This entry collects density, Debye temperature and bulk modulus of 18 crystals that contain copper. We calculated everything with MACE-MPA-0, using MACE.

```
crystal       structure  density (g/cm³)  elastic Debye temperature (K)  bulk modulus (GPa)
Co7Cu            P4/mmm              9.0                            482               190.7
CoNi2Cu            P2/m              8.9                            465               188.9
Ta3Cu4           I4/mmm             12.8                            262               161.0
AlCu6Rh           P-6m2              8.4                            327               143.2
Al2CoCu            P2/m              5.7                            453               129.8
Zn3Cu2O5            R3m              5.5                            316               127.0
MnCu3              Pmmm              8.1                            343               125.6
Al3CoCu3           Imm2              6.1                            381               120.4
Mg2Cu3O5            R3m              4.4                            330               119.0
SrCaCu2O4        P4/mmm              5.2                            496               112.9
In2CuO4          spinel              6.4                            358               110.4
NiCu2Ag3Sn2        Pmm2              9.2                            209                84.7
LiYCu4            F-43m              6.2                            298                73.1
ZnCu3S4            P3m1              4.3                            291                72.9
CuAuSnBi           P3m1             10.7                            152                69.0
Cu2Ag10Sn3Sb         Pm              9.3                            166                68.9
InCuAu2Sn4         P2/m              8.9                            130                54.8
Mg2AlCuTe4        I-42m              4.3                            202                43.2
```

Roughly speaking, bulk modulus follows Debye temperature: a higher Debye temperature mostly goes with a higher bulk modulus. SrCaCu2O4 and Ta3Cu4 don't fit this. The Debye temperature of SrCaCu2O4 is higher (496 K vs. 262 K), but its bulk modulus of 112.9 GPa is lower than the 161.0 GPa of Ta3Cu4. Al3CoCu3 and AlCu6Rh are another exception: Al3CoCu3 has the higher Debye temperature (381 K against 327 K), yet its bulk modulus is lower than that of AlCu6Rh (120.4 GPa against 143.2 GPa). If we group the 4 crystals that contain cobalt on their own, their bulk modulus averages 157.4 GPa. The others average 97.5 GPa.